Point defects in crystals that contain phosphorus, computed change in volume per atom, maximum gap near the Fermi level and maximum atomic spin moment

For 10 point defects in crystals that contain phosphorus, the change in volume per atom, maximum gap near the Fermi level and maximum atomic spin moment were calculated in VASP 6.6.1 with r2SCAN. The results are tabulated here.

```
crystal,crystal structure,defect,change in volume (%),max. gap near the Fermi level (eV),max. spin moment of an atom (μB)
BPO4,I-4,20% Zn,8.78,6.87,0.12
LiZnPS4,I-4,"Si-doped, cell of 35 atoms",0.55,3.11,0.10
Li3PO4,Pmn2_1,"Br-doped, cell of 32 atoms",8.36,2.73,0.28
AlPS4,I-4,20% Ge,0.70,2.70,0.09
CsSbP2O8,P-3,4.17% N,0.97,2.64,0.58
Sr3P2O8,R-3m,3.12% F,1.31,2.60,0.31
MoPO5,P4/n,10% N,2.38,1.38,0.85
B6P,R-3m,"S-doped, cell of 28 atoms",0.88,1.02,0.35
Al4As3P,Pmm2,6.25% Pb,2.53,1.00,0.09
Y2PF3,Cmmm,"Si-doped, cell of 24 atoms",2.04,0.99,0.23
```

Sorting by the maximum gap near the Fermi level gives no recognizable order in the maximum atomic spin moment. Mean maximum atomic spin moment: 0.43 μB for the 5 crystals that contain oxygen, 0.17 μB for the rest.